### Volume per atom and elastic constant C33 of crystals of three elements

We calculated the volume per atom and elastic constant C33 of 13 crystals of three elements. The method was PBE, and the program was VASP 6.6.1.

```
crystal   structure  volume per atom (Å³)  C33 (GPa)
YAl4N5         I4/m                   9.9        289
Ta2Nb3N5      P-6m2                  10.9        781
VAlC2          P3m1                  11.4        189
LiScF4         R-3m                  11.5         76
Hf2CO          R-3m                  12.3        324
Ni2SeS        P-6m2                  14.5        181
Zr4CoAu        I422                  19.8        178
CaHfS3          R32                  23.7        107
Si2Ge3Sn      I-4m2                  24.3        108
Ga3SbAs2      I-4m2                  25.8         88
Zn2TeSe       P-4m2                  26.5         71
ZnHgSb       P4/nmm                  26.7         23
In3SbP2       I-4m2                  29.6         72
```

As a rule, the elastic constant C33 is lower where the volume per atom is larger. The rule does not always hold. Compare Zr4CoAu and LiScF4: volume per atom 19.8 Å³ and 11.5 Å³, elastic constant C33 178 GPa and 76 GPa. Here the crystal with the larger volume per atom has the higher elastic constant C33, against the trend. Hf2CO and VAlC2 also break the trend. The volume per atom of Hf2CO is larger, at 12.3 Å³ against 11.4 Å³. But the elastic constant C33 of Hf2CO is higher, at 324 GPa against 189 GPa.